For 7 crystals that contain cobalt, the density and mean nearest-neighbour distance were computed at the PBE level in the unnamed plane-wave code and are listed here. The mean atomic mass needed no calculation beyond the formula.

| crystal | density (g/cm³) | mean atomic mass (u) | mean nearest-neighbour distance (Å) |
|---|---|---|---|
| CoIr (R-3m) | 16.1 | 125.6 | 2.605 |
| CoNiCuRh (Pmm2) | 9.7 | 71.0 | 2.533 |
| MnCo (R-3m) | 9.0 | 56.9 | 2.452 |
| Co2PdPtSi4 (Pm) | 8.2 | 66.5 | 2.326 |
| CoIrSi4 (P4/mmm) | 7.1 | 60.6 | 2.352 |
| YCoO3 (P4mm) | 5.9 | 39.2 | 1.951 |
| Al4CoRu (I4/mmm) | 4.6 | 44.7 | 2.506 |

- CoIr came out with the highest density, 16.1 g/cm³, while Al4CoRu had the lowest density, 4.6 g/cm³.
- As a tendency, a higher mean atomic mass went with a higher density in this table.
- The trend did not hold for Co2PdPtSi4 and MnCo: Co2PdPtSi4 had the higher mean atomic mass (66.5 u, against 56.9 u for MnCo), but its density, 8.2 g/cm³, was lower than that of MnCo, 9.0 g/cm³.
- Although the atoms of Co2PdPtSi4 were heavier, it was the less dense of the two, because they took up more room: 13.4 Å³ per atom against 10.5 Å³ for MnCo.